For 6 crystals of space group P6_222, the following table gives the lattice parameter a and effective electron mass as calculated with PBEsol in SIESTA 5.4.2.

\begin{tabular}{lrr}
\hline
crystal & a (Å) & electron mass (mₑ) \\
\hline
SiO2 & 5.075 & 0.83 \\
GeO2 & 5.334 & 0.42 \\
TiO2 & 5.669 & 1.15 \\
SnO2 & 5.874 & 0.40 \\
SiS2 & 6.233 & 0.30 \\
SiSe2 & 6.637 & 0.15 \\
\hline
\end{tabular}

The lattice parameter a and the effective electron mass mostly pull in opposite directions here: a larger lattice parameter a usually comes with a smaller effective electron mass. Not every crystal fits, though. TiO2 has a larger lattice parameter a than SiO2 (5.669 Å against 5.075 Å), yet a larger effective electron mass (1.15 mₑ against 0.83 mₑ).